## Table of mean nearest-neighbour distance, formation energy, band gap and effective hole mass for crystals that contain magnesium

For 19 crystals that contain magnesium, mean nearest-neighbour distance, formation energy, band gap and effective hole mass were computed with PBE, using VASP, and are collected below.

```
crystal	mean nearest-neighbour distance (Å)	formation energy (eV/atom)	band gap (eV)	hole mass (mₑ)
Mg3Cd5Te8 (Cm)	2.835	-0.612	1.123	0.262
MgCd5Te5Se (Cm)	2.771	-0.555	0.811	0.220
Na3YMgSe4 (P-43m)	2.756	-1.126	2.051	1.278
Y2Mg3As4 (P-43m)	2.748	-0.762	1.325	0.488
Mg4ZnSe5 (C2/m)	2.723	-1.062	1.005	0.528
Y2Mg3P4 (P-43m)	2.663	-0.788	1.429	0.571
Mg3SeS2 (P-3m1)	2.647	-1.357	1.953	0.457
Mg6CdS7 (R-3m)	2.625	-1.292	1.924	1.104
Mg5Te2SeS2 (I-4m2)	2.599	-1.134	1.861	0.747
MgCdSeS (Cm)	2.525	-0.968	1.664	0.519
Mg3Zn3P4 (P-43m)	2.518	-0.278	0.743	0.241
Mg3Zn3Hg2Se4S4 (P1)	2.443	-0.804	1.097	0.314
Mg5Zn3SeS7 (P3m1)	2.424	-1.153	1.957	0.707
MgBeSe2 (P6_3mc)	2.330	-0.923	2.605	0.544
Mg2HfSnO6 (P4/mmm)	2.180	-2.070	0.692	1.636
Mg8ZnCdO10 (R-3m)	2.141	-2.392	2.232	1.511
MgZn3Cd2O6 (R3)	2.025	-1.472	0.670	0.435
MgZn6CdO8 (Pm)	2.011	-1.523	0.691	0.550
Li2MgC2O6 (R-3)	1.492	-1.982	4.556	4.697
```

- Sorting by mean nearest-neighbour distance roughly sorts by formation energy as well, with a larger mean nearest-neighbour distance usually meaning a higher formation energy.
- An exception is Na3YMgSe4 against Mg3Zn3P4. Its mean nearest-neighbour distance is larger (2.756 Å against 2.518 Å), yet its formation energy is lower (-1.126 eV/atom against -0.278 eV/atom).
- A further pair goes against the trend as well. Compared with MgBeSe2, Mg3SeS2 has the larger mean nearest-neighbour distance, 2.647 Å against 2.330 Å, but its formation energy, at -1.357 eV/atom, is lower than the -0.923 eV/atom of MgBeSe2.
- Looking down the mean nearest-neighbour distance column, the values run from 1.492 Å for Li2MgC2O6 to 2.835 Å for Mg3Cd5Te8.

Expect the PBE band gaps to be on the small side compared with measurement.